Calculated Poisson's ratio, bulk modulus and volume per atom of crystals of space group R-3

In this example we consider 9 crystals of space group R-3. For each of them the Poisson's ratio, bulk modulus and volume per atom were calculated at the MACE-MPA-0 level using MACE, and the results are collected in the following table.

| crystal | Poisson's ratio | bulk modulus (GPa) | volume per atom (Å³) |
|---|---|---|---|
| AlInB2O6 | 0.27 | 182 | 9.427 |
| MgZrO3 | 0.29 | 139 | 12.077 |
| Li2NbSbO6 | 0.22 | 132 | 10.995 |
| CaLu2CrO6 | 0.30 | 115 | 12.799 |
| Ba2SrRuO6 | 0.43 | 96 | 16.137 |
| SnPbBi2O6 | 0.31 | 69 | 17.078 |
| Ge | 0.29 | 66 | 21.598 |
| KBiO3 | 0.30 | 45 | 18.080 |
| ZnGeSe3 | 0.35 | 27 | 25.131 |

- Of the crystals in the table, ZnGeSe3 has the largest volume per atom, 25.131 Å³, and AlInB2O6 has the smallest, 9.427 Å³.
- In most cases, a crystal whose volume per atom is larger has a bulk modulus that is lower.
- The tendency does not hold for every pair. Compare MgZrO3 and Li2NbSbO6: MgZrO3 has the larger volume per atom (12.077 Å³ against 10.995 Å³), while its bulk modulus is higher (139 GPa against 132 GPa).